Density, volume per atom and maximum zone-centre phonon frequency without LO shift of crystals of two elements

We calculate the density, volume per atom and maximum zone-centre phonon frequency without LO shift of 19 crystals of two elements with PBEsol+D3 in SIESTA and collect the values in the table below. The formula alone fixes the mean atomic mass, so it is not a calculated result.

```
crystal            density (g/cm³)  volume per atom (Å³)  max. phonon at Γ, no LO shift (cm⁻¹)  mean atomic mass (u)
AlN (rock salt)                4.1                  8.25                                   489                    20
ZnO (rock salt)                7.2                  9.40                                   308                    41
MgO2 (Pa-3)                    3.3                  9.48                                   897                    19
SiC (zinc blende)              3.2                 10.42                                   812                    20
SnO2 (rutile)                  6.7                 12.45                                   732                    50
CdF2 (fluorite)                6.4                 13.01                                   306                    50
Sn3N4 (P6_3/m)                 5.8                 16.86                                   769                    59
AgCl (rock salt)               6.0                 19.76                                   138                    72
GaS (P6_3/mmc)                 4.1                 20.86                                   372                    51
SnS2 (CdI2 type)               4.6                 21.87                                   339                    61
ZnSe (wurtzite)                5.4                 22.40                                   239                    72
GaAs (wurtzite)                5.3                 22.80                                   271                    72
InSe (C2/m)                    6.4                 25.12                                   221                    97
InP (zinc blende)              4.8                 25.43                                   305                    73
CsF (rock salt)                4.9                 25.84                                   122                    76
GaSb (wurtzite)                5.6                 28.56                                   227                    96
AgI (wurtzite)                 6.0                 32.27                                   140                   117
BaBr2 (Pnma)                   5.1                 32.48                                   141                    99
BaI2 (Pnma)                    5.4                 40.13                                   116                   130
```

In most pairs of crystals, the one with the larger volume per atom also has the higher mean atomic mass. SnS2 breaks the pattern relative to AgCl. Its volume per atom is larger (21.87 Å³ against 19.76 Å³), and still its mean atomic mass is lower (61 u against 72 u).